This table covers 7 crystals that contain cobalt. The columns give elastic constant C44, mean nearest-neighbour distance and elastic constant C33, calculated with PET-OMat-S using UPET.

| crystal | structure | C44 (GPa) | mean nearest-neighbour distance (Å) | C33 (GPa) |
|---|---|---|---|---|
| Al9CdCoMo | P-6m2 | 19 | 2.61 | 52 |
| Ti2CoCu | P4mm | 83 | 2.55 | 174 |
| Co2Cu2SbAs | P4mm | 22 | 2.47 | 228 |
| Fe3Co2Pt | P4/mmm | 106 | 2.49 | 252 |
| Co9Cu5 | P3m1 | 55 | 2.46 | 304 |
| Co2NiPtSi2Ge2 | P4mm | 87 | 2.39 | 316 |
| AlInCo6N2 | P4/mmm | 72 | 2.04 | 338 |

On the whole, the elastic constant C33 drops as the mean nearest-neighbour distance rises. The tendency does not hold for Fe3Co2Pt and Co2Cu2SbAs. Fe3Co2Pt has a larger mean nearest-neighbour distance (2.49 Å vs. 2.47 Å). Its elastic constant C33 is nonetheless higher (252 GPa vs. 228 GPa). The elastic constant C33 ranges from 52 GPa for Al9CdCoMo to 338 GPa for AlInCo6N2.